This table covers band gaps for 8 crystals of space group C2/m. The numbers come from calculations. They were run in GPAW with SCAN. A separate method was used for the structures. They were relaxed with r2SCAN first. One column is not computed: the mean atomic mass. It is taken from the formula.

| crystal | mean atomic mass (u) | band gap (eV) |
|---|---|---|
| HfNbRe2 | 160.95 | 0.0 |
| Ta6WB7 | 96.09 | 0.0 |
| W3Si4Ge2 | 89.90 | 0.0 |
| Cu3Ag | 74.63 | 0.0 |
| YSc2In2N5 | 47.85 | 1.8 |
| YSc2AlInN5 | 39.07 | 1.5 |
| TiGe3O8 | 32.81 | 2.2 |
| V2Mn2O7 | 29.43 | 0.3 |

Compare the mean atomic mass with the band gap. Crystals with a higher mean atomic mass mostly have a smaller band gap. This is a tendency, not a rule. Not every pair fits. YSc2In2N5 has the higher mean atomic mass, 47.85 u compared with 29.43 u for V2Mn2O7. Its band gap, 1.8 eV, is larger than the 0.3 eV of V2Mn2O7.